For 13 crystals that contain titanium, the densities of states near the Fermi level were calculated with r2SCAN using GPAW 26.7.0, and the results are given below. The mean atomic mass requires no calculation beyond the formula itself.

| crystal | DOS within 0.2 eV of the Fermi level (states/eV per atom) | mean atomic mass (u) |
|---|---|---|
| Ti2TaRu4W (P4/mmm) | 1.161 | 108.10 |
| NaTiO2 (R-3m) | 0.525 | 25.71 |
| TiNbGe2 (Cmmm) | 0.493 | 71.51 |
| TiPtSi4 (Amm2) | 0.469 | 59.21 |
| Ti2O3 (R-3c) | 0.456 | 28.75 |
| TiWGe2 (Pmm2) | 0.386 | 94.24 |
| TiPtSi2 (Pmn2_1) | 0.379 | 74.78 |
| Ti4AlGeC2 (P-6m2) | 0.374 | 39.39 |
| Zr4TiN5 (Immm) | 0.352 | 48.28 |
| TiPt3 (Cu3Au type) | 0.338 | 158.28 |
| TiNbPb2O6 (R3m) | 0.264 | 65.12 |
| TiC (rock salt) | 0.129 | 29.94 |
| TiNbMoN3 (Amm2) | 0.096 | 46.46 |

In this table, density of states near the Fermi level and mean atomic mass show no clear relation. Of all entries, Ti2TaRu4W has the highest density of states near the Fermi level, 1.161 states/eV per atom, and TiNbMoN3 the lowest, 0.096 states/eV per atom.